# Crystals that contain manganese: net spin moment per atom and density of states near the Fermi level

Here we look at 13 crystals that contain manganese. Their net spin moment per atom and density of states near the Fermi level were calculated with LDA in SIESTA 5.4.2 and are given in the table. The geometries were not relaxed in this step, but earlier with PBE. Note for the mean atomic mass: it comes from the formula alone, not from the calculations.

```
crystal	structure	net moment per atom (μB)	mean atomic mass (u)	DOS within 0.2 eV of the Fermi level (states/eV per atom)
Ti2MnFe	P4/mmm	0.1	52	0.7
KMnP	P4/nmm	0.5	42	0.8
MnB2	P6/mmm	0.6	26	0.3
Mn2AlP2	Cmmm	0.7	40	0.8
MnCoB	Fmmm	0.7	42	1.0
Y2MnCrO6	P-6m2	0.7	38	0.3
Y2Mn2N3Cl3	P-6m2	0.7	44	0.2
Mn2CoSi	F-43m	0.7	49	0.8
Mn3Ni3SbP2	P-6	0.8	58	0.7
MnCo2RuPb2	P-3m1	0.9	115	0.6
MnCd2Rh	Heusler	0.9	96	0.7
MnFe2Ni3Pd2	Pmm2	1.5	69	1.0
Mn2Fe3Ni4Pt	P4mm	1.8	71	0.9
```

As a rule of thumb for this table, the mean atomic mass is higher in crystals whose net spin moment per atom is larger. Mn2AlP2 and Ti2MnFe go against this. Although Mn2AlP2 has the larger net spin moment per atom of the two, 0.7 μB against 0.1 μB, its mean atomic mass is lower, 40 u against 52 u. Likewise, Y2MnCrO6 has a larger net spin moment per atom than KMnP (0.7 μB and 0.5 μB, respectively), while its mean atomic mass is lower (38 u against 42 u). Mn2Fe3Ni4Pt has the largest net spin moment per atom here, 1.8 μB, while Ti2MnFe has the smallest net spin moment per atom, 0.1 μB. Taking only the 3 crystals that contain nickel, we get a mean net spin moment per atom of 1.4 μB. The other crystals give 0.7 μB.